### Calculated work function and density of states near the Fermi level of films with (001) faces

The table lists the work function and density of states near the Fermi level of 6 films with (001) faces, calculated with PBE+D3 in GPAW. Prior to these calculations, the structures had been relaxed with PBEsol.

| crystal | crystal structure | film | work function (eV) | DOS within 0.2 eV of the Fermi level (states/eV per atom) |
|---|---|---|---|---|
| NaTl(001) | – | 8 Å, Na at the surface | 3.0 | 0.7 |
| NaTl2Ag(001) | – | 8 Å, Ag at the surface | 3.8 | 0.7 |
| In2Cd(001) | C2/m | 22.8 Å | 4.0 | 0.4 |
| MgAg2(001) | – | 10 Å, Ag at the surface | 4.1 | 0.3 |
| Ag(001) | fcc | 16.2 Å | 4.3 | 0.3 |
| Au(001) | fcc | 10.2 Å | 4.7 | 0.2 |

The work function and the density of states near the Fermi level tend to move in opposite directions, a larger work function usually being accompanied by a lower density of states near the Fermi level. The largest work function in the table is found for Au(001) (4.7 eV), the smallest for NaTl(001) (3.0 eV).